Data on defect formation energy and outward shift of the neighbours for point defects in crystals that contain silicon

This table contains calculated defect formation energy and outward shift of the neighbours for 11 point defects in crystals that contain silicon. Method: PET-OMAD-S. Program: UPET.

```
crystal	crystal structure	defect	defect formation energy (eV)	mean outward shift of neighbours (Å)
Si3Ge3N8	P-6	Si-on-Ge antisite, cell of 28 atoms	-2.43	-0.1
Si4Ge5Sn	Imm2	Si-on-Ge antisite (site 2 of 5), cell of 30 atoms	0.03	0.0
Si5Ge2C3	R3m	Ge-on-Si antisite (site 1 of 5), cell of 30 atoms	0.63	0.1
TaSiC2	P6_3mc	C vacancy (next to 3 Si and 1 Ta), cell of 31 atoms	1.65	-0.1
ZrSi2	Cmcm	Si vacancy (next to 4 Si and 4 Zr), cell of 29 atoms	1.96	0.0
WMoSi4	Cmmm	Si vacancy (next to 2 Mo, 5 Si and 3 W), cell of 35 atoms	2.23	0.0
Si3Ge5	R3m	Si vacancy (site 3 of 3), cell of 31 atoms	2.23	-0.3
HfTiSi2	Pmn2_1	Ti vacancy, cell of 31 atoms	3.10	-0.1
Hf4SiCN2	C2/m	Si-on-N antisite, cell of 24 atoms	3.33	0.1
Si2GeN4	R3m	N vacancy (site 3 of 4), cell of 27 atoms	4.37	0.0
Si3Ge2O10	Imm2	Ge vacancy, cell of 29 atoms	9.41	-0.3
```

Between defect formation energy and outward shift of the neighbours there is no evident correlation here. The highest defect formation energy in the table belongs to the Ge vacancy in Si3Ge2O10 (9.41 eV), the lowest defect formation energy to the Si-on-Ge antisite in Si3Ge3N8 (-2.43 eV).

The defects are neutral. Their energies refer to atoms exchanged with the pure elements.